The table summarizes PBE results from VASP 6.6.1 for the distance to the site's neighbours, change in volume per atom and maximum gap near the Fermi level of 8 point defects in crystals that contain oxygen.

| crystal | crystal structure | defect | mean distance to neighbours (Å) | change in volume (%) | max. gap near the Fermi level (eV) |
|---|---|---|---|---|---|
| AlFeBi2O6 | R3 | Sn-doped, cell of 30 atoms | 2.159 | -0.85 | 0.93 |
| MgZn3CdO5 | R3m | Ga-doped, cell of 40 atoms | 1.902 | -1.18 | 0.45 |
| LaAgO2 | R-3m | Ba-doped, cell of 28 atoms | 2.669 | 2.20 | 2.87 |
| Ba2SnO4 | I4/mmm | Ga-doped, cell of 35 atoms | 2.057 | -1.08 | 2.48 |
| Li16Nb2N8O | R-3 | S-doped, cell of 27 atoms | 2.367 | 7.94 | 2.51 |
| WMoO6 | Amm2 | Ta-doped, cell of 32 atoms | 1.918 | 0.13 | 1.34 |
| SiGeO4 | P2_1 | B-doped, cell of 24 atoms | 1.466 | -5.65 | 3.65 |
| Mg5ZnO6 | P31m | 20% Ga | 1.942 | 2.99 | 2.23 |

At one end of the range sits Ba-doped LaAgO2, with a distance to the site's neighbours of 2.669 Å. At the other end is B-doped SiGeO4, with 1.466 Å. The distance to the site's neighbours and the change in volume per atom tend to rise together, with a larger distance to the site's neighbours generally accompanied by a larger change in volume per atom.

Still, there are departures from the trend, such as Sn-doped AlFeBi2O6 and Mg5ZnO6 with 20% Ga. Here Sn-doped AlFeBi2O6 has the larger distance to the site's neighbours, at 2.159 Å against 1.942 Å, while its change in volume per atom is smaller, at -0.85 % against 2.99 %. The tendency fails for Ga-doped Ba2SnO4 and Ta-doped WMoO6 too. Here Ga-doped Ba2SnO4 is the one with the larger distance to the site's neighbours, 2.057 Å as opposed to 1.918 Å, while its change in volume per atom is smaller than that of Ta-doped WMoO6 (-1.08 % and 0.13 %).